Table of mean nearest-neighbour distance and density, crystals that contain carbon

For 9 crystals that contain carbon, mean nearest-neighbour distance and density were calculated with PBE, using GPAW. The results are tabulated below.

```
crystal             mean nearest-neighbour distance (Å)  density (g/cm³)
TaWC2 (P3m1)                                      2.038            11.96
HfNb2C3 (Immm)                                    2.255             9.52
ZrHfC2 (P4/nmm)                                   2.330             9.52
Hf3TiAl2C2 (P-3m1)                                2.410             8.51
Nb4Mo2C3N3 (P3m1)                                 2.181             8.36
VMoC (I-4m2)                                      2.011             7.34
GeC (R-3m)                                        1.793             5.53
HfSi3C4 (P3m1)                                    1.936             5.42
Cu4SiCO6 (C2)                                     1.613             3.65
```

Density is highest for TaWC2, at 11.96 g/cm³, and lowest for Cu4SiCO6, at 3.65 g/cm³. In most pairs of crystals, the one with the larger mean nearest-neighbour distance also has the higher density.

Hf3TiAl2C2 and TaWC2 break the pattern. Mean nearest-neighbour distance: 2.410 Å for Hf3TiAl2C2, 2.038 Å for TaWC2. Density: 8.51 g/cm³ for Hf3TiAl2C2, 11.96 g/cm³ for TaWC2, so the density of Hf3TiAl2C2 is lower. Compare TaWC2 and VMoC: mean nearest-neighbour distance nearly equal at 2.038 Å and 2.011 Å, density well apart at 11.96 g/cm³ and 7.34 g/cm³.

Calculations like these say nothing about synthesis. Some of the crystals listed exist only on paper.